## Crystals that contain boron: formation energies

The table below gives the formation energies of 15 crystals that contain boron, calculated with rev-vdW-DF2 in Quantum ESPRESSO 7.5. The mean atomic mass listed here requires no calculation beyond averaging the atomic masses in the formula.

```
crystal    structure  formation energy (eV/atom)  mean atomic mass (u)
AlB5N6            Cm                     −1.1599                 13.76
Al3B5N8         Imm2                     −0.8887                 15.44
Sc3AlB2N6       Amm2                     −0.8243                 22.29
Al2B3PN4          Cm                     −0.7849                 17.34
NaBS2         Pmc2_1                     −0.7121                 24.48
B3SbN4          C2/m                     −0.6347                 26.28
B6PN5          P-6m2                     −0.5657                 13.82
InB7N8          Imm2                     −0.5514                 18.91
AlBSbN            Cm                     −0.1686                 43.39
InB2N3          P3m1                     −0.0860                 29.74
InB2N3         P-6m2                      0.0455                 29.74
GaBBiAs          R3m                      0.2228                 91.11
AlBAs2          Pmma                      0.3725                 46.91
Ga2InBN4       P-6m2                      0.4803                 40.14
AlB2Sb3         Cmcm                      0.7645                 68.98
```

The formation energy and the mean atomic mass broadly rise together: entries whose formation energy is higher mostly have a mean atomic mass that is higher too. B6PN5 and Sc3AlB2N6 illustrate an exception: the formation energy of B6PN5 (−0.5657 eV/atom) is higher than that of Sc3AlB2N6 (−0.8243 eV/atom), but the mean atomic mass of B6PN5 (13.82 u) is lower than that of Sc3AlB2N6 (22.29 u).

The highest formation energy in the table belongs to AlB2Sb3 (0.7645 eV/atom). The lowest formation energy belongs to AlB5N6 (−1.1599 eV/atom). The 11 crystals that contain nitrogen have a mean formation energy of −0.4671 eV/atom, against 0.1619 eV/atom for the rest.